The electron affinity and ionisation energy given here for 20 sheets that contain sulfur are calculated values (LDA, VASP 6.6.1).

\begin{tabular}{lrrr}
\hline
crystal & form & electron affinity (eV) & ionisation energy (eV) \\
\hline
ZrSnS4 & single layer & 6.5 & 6.64 \\
HfSnS4 & single layer & 6.5 & 6.63 \\
GaInS2 & single layer & 4.4 & 6.54 \\
TiSn2S6 & single layer & 6.0 & 6.48 \\
ZrS2 & parallel, S over a deeper S & 5.6 & 6.45 \\
GaS & single layer & 3.9 & 6.43 \\
ZrHf4S10 & single layer & 5.4 & 6.41 \\
InBiS3 & single layer & 6.2 & 6.33 \\
HfPt2S6 & single layer & 4.8 & 6.27 \\
Hf4SeS7 & single layer & 5.4 & 6.26 \\
Sn2Se3S & single layer & 5.6 & 6.23 \\
Mo2SeS3 & single layer & 4.2 & 5.97 \\
TaReS4 & single layer & 4.5 & 5.95 \\
PtSnSeS3 & single layer & 5.0 & 5.88 \\
PtS2 & 2 layers & 5.0 & 5.60 \\
WS2 & turned 180°, S over W & 4.2 & 5.51 \\
Bi2Te2S & 3 layers & 4.9 & 5.23 \\
Ge4SeS3 & single layer & 3.5 & 4.54 \\
Ge4Se3S & single layer & 3.6 & 4.44 \\
CdSnSeS & single layer & 4.0 & 4.31 \\
\hline
\end{tabular}

ZrSnS4 has the highest ionisation energy of all entries, 6.64 eV, while CdSnSeS has the lowest ionisation energy, 4.31 eV. For most pairs of crystals in the table, the one with the higher ionisation energy also has the larger electron affinity. GaS and PtS2 do not follow this trend. GaS has the higher ionisation energy (6.43 eV against 5.60 eV), but its electron affinity is smaller (3.9 eV against 5.0 eV). Although the ionisation energy of GaInS2 (6.54 eV) is close to that of TiSn2S6 (6.48 eV), their electron affinity differs markedly: 4.4 eV against 6.0 eV. Grouping the table by whether the crystals contain selenium gives a mean ionisation energy of 5.38 eV for those 7 crystals and 6.19 eV for the others.